### A table of band gap and formation energy for crystals of space group C2 that contain oxygen

We calculated the band gap and formation energy of 11 crystals of space group C2 that contain oxygen with PBE. The calculations used CP2K 2026.2. The table gives the results. The mean atomic mass comes from the chemical formula, not from the calculations.

| crystal | band gap (eV) | mean atomic mass (u) | formation energy (eV/atom) |
|---|---|---|---|
| Si3SO8 | 4.145 | 20 | −2.100 |
| AlGaN2O8 | 4.070 | 21 | −0.733 |
| Li4YVO6 | 1.819 | 22 | −2.440 |
| Si3TeO8 | 3.418 | 28 | −2.157 |
| Ti3Si3S2O2 | 0.000 | 32 | −1.041 |
| MgZn4CdO6 | 0.688 | 41 | −1.497 |
| Nb2ZnCdO7 | 3.195 | 43 | −2.121 |
| Ti3Ge3S2O2 | 0.000 | 46 | −0.971 |
| Ti3Sn3S2O2 | 0.000 | 60 | −1.012 |
| Ta5O12 | 0.000 | 65 | −2.726 |
| Ti3Pb3S2O2 | 0.000 | 86 | −1.001 |

For the 4 crystals that contain titanium, the band gap averages 0.000 eV. The remaining crystals average 2.476 eV. In most cases, a higher mean atomic mass goes with a smaller band gap. Nb2ZnCdO7 and Ti3Si3S2O2 go against this trend. The mean atomic mass of Nb2ZnCdO7 is higher (43 u against 32 u). Yet its band gap is larger: 3.195 eV against 0.000 eV.

PBE usually underestimates band gaps compared with measurement. Calculations of this kind cannot confirm that each crystal can be made. Some of them exist only on paper.